### Effective electron mass and volume per atom calculated for crystals of space group P2/m

The following table gives effective electron mass and volume per atom for 8 crystals of space group P2/m. The values were obtained with PBEsol, as implemented in VASP 6.6.1. Unlike the other columns, the mean atomic mass requires no calculation beyond the formula.

```
crystal,mean atomic mass (u),electron mass (mₑ),volume per atom (Å³)
Sr4ZrHf2SnO12,55.5,0.52,13.48
YSc2Al3N6,28.7,0.26,10.79
NbVO5,32.0,1.28,15.53
HfTi2SiO8,35.9,1.06,10.21
Mg7ZnO8,22.7,0.34,9.38
OsAsP,98.7,0.79,15.74
HfGe2SnO8,47.5,0.26,10.86
SiGe3O8,31.2,0.29,9.02
```

The largest volume per atom belongs to OsAsP (15.74 Å³). The smallest belongs to SiGe3O8 (9.02 Å³). Crystals with a larger volume per atom mostly have a higher mean atomic mass as well.

The tendency fails for NbVO5 and HfGe2SnO8. Although NbVO5 has the larger volume per atom, 15.53 Å³ against 10.86 Å³, its mean atomic mass of 32.0 u is lower than the 47.5 u of HfGe2SnO8. A similar volume per atom does not imply a similar mean atomic mass: NbVO5 and OsAsP have 15.53 Å³ and 15.74 Å³ in the first, but 32.0 u and 98.7 u in the second.